### Computed formation energy, effective electron mass and effective hole mass of crystals that contain tantalum

This data set lists the formation energy, effective electron mass and effective hole mass of 8 crystals that contain tantalum, all calculated with PBEsol in VASP.

```
crystal       structure  formation energy (eV/atom)  electron mass (mₑ)  hole mass (mₑ)
CaZrTa2O8            C2                     −3.1648                1.14             1.9
LaTi2TaO8         I-4m2                     −3.0596                1.05             1.3
Ta2O5                Cm                     −2.8741                2.38             2.3
TaVO5            Pmc2_1                     −2.5455                1.63             6.3
NaTa2AgO6            R3                     −2.3868                0.45             2.0
Ta2Sn2Pb4O13       Imm2                     −2.0046                0.33             1.2
TaInPb2O6          I4/m                     −1.9317                0.30             0.9
TaNbS5             Pmm2                     −0.6585                0.75             1.5
```

There is a tendency, with some exceptions, for the effective electron mass to be larger in crystals where the effective hole mass is larger. NaTa2AgO6 and LaTi2TaO8 go against this tendency. The effective hole mass of NaTa2AgO6 (2.0 mₑ) is larger than that of LaTi2TaO8 (1.3 mₑ), yet its effective electron mass (0.45 mₑ) is smaller than the effective electron mass of LaTi2TaO8 (1.05 mₑ). Of all crystals in the table, TaVO5 has the largest effective hole mass (6.3 mₑ) and TaInPb2O6 the smallest (0.9 mₑ).